Each row is one of 6 point defects in crystals that contain lanthanum, and the columns give its maximum atomic spin moment and gap between filled and empty levels as calculated with PBE using SIESTA 5.4.2. All structures had first been relaxed with a separate method, r2SCAN.

| crystal | crystal structure | defect | max. spin moment of an atom (μB) | gap between filled and empty levels (eV) |
|---|---|---|---|---|
| LaScSi2O7 | C2 | Si vacancy, cell of 32 atoms | 0.9 | 0.8 |
| LaYH6O6 | P-6 | H vacancy (site 2 of 2), cell of 27 atoms | 0.8 | 0.3 |
| LaLuF6 | P2/m | Hf-doped, cell of 32 atoms | 0.7 | 0.2 |
| LaYO3 | P2/m | La vacancy, cell of 29 atoms | 0.4 | 0.4 |
| LaCl3 | P6_3/m | La vacancy, cell of 23 atoms | 0.4 | 0.0 |
| Ba2LaTaO6 | R-3 | Ba vacancy, cell of 29 atoms | 0.3 | 0.0 |

Compare the gap between filled and empty levels and maximum atomic spin moment columns: a larger gap between filled and empty levels tends to go with a larger maximum atomic spin moment. An exception is the La vacancy in LaYO3: its gap between filled and empty levels is larger than that of Hf-doped LaLuF6 (0.4 eV against 0.2 eV), yet its maximum atomic spin moment is smaller (0.4 μB against 0.7 μB).